For 6 crystals of space group I4mm that contain germanium, the density of states near the Fermi level and volume per atom were calculated with PBEsol, using CP2K 2026.2. The results are collected in the table that follows. The mean atomic mass is included for reference. It depends only on the formula and not on any calculation.

| crystal | DOS within 0.2 eV of the Fermi level (states/eV per atom) | mean atomic mass (u) | volume per atom (Å³) |
|---|---|---|---|
| VW2Si3Ge3 | 0.30 | 80.09 | 14.106 |
| CoW2Si3Ge3 | 0.25 | 80.97 | 13.844 |
| NbW2Si3Ge3 | 0.25 | 84.75 | 14.708 |
| TaW2Si3Ge3 | 0.24 | 94.53 | 14.662 |
| WSiGe | 0.18 | 94.85 | 14.418 |
| SrPtGe3 | 0.31 | 100.12 | 20.800 |

The largest volume per atom in the table belongs to SrPtGe3 (20.800 Å³), the smallest to CoW2Si3Ge3 (13.844 Å³). There is a general tendency for the volume per atom to be larger where the mean atomic mass is higher. The tendency does not hold everywhere. For WSiGe, the mean atomic mass is 94.85 u, above the 84.75 u of NbW2Si3Ge3, but the volume per atom of WSiGe, 14.418 Å³, is smaller than that of NbW2Si3Ge3, 14.708 Å³. The volume per atom shows no uniform trend in the series VW2Si3Ge3 14.106 Å³, NbW2Si3Ge3 14.708 Å³, TaW2Si3Ge3 14.662 Å³, even though only one element descends through its group. Not every crystal in this list is known to be obtainable, and calculations of this sort cannot decide the question. A few exist only on paper.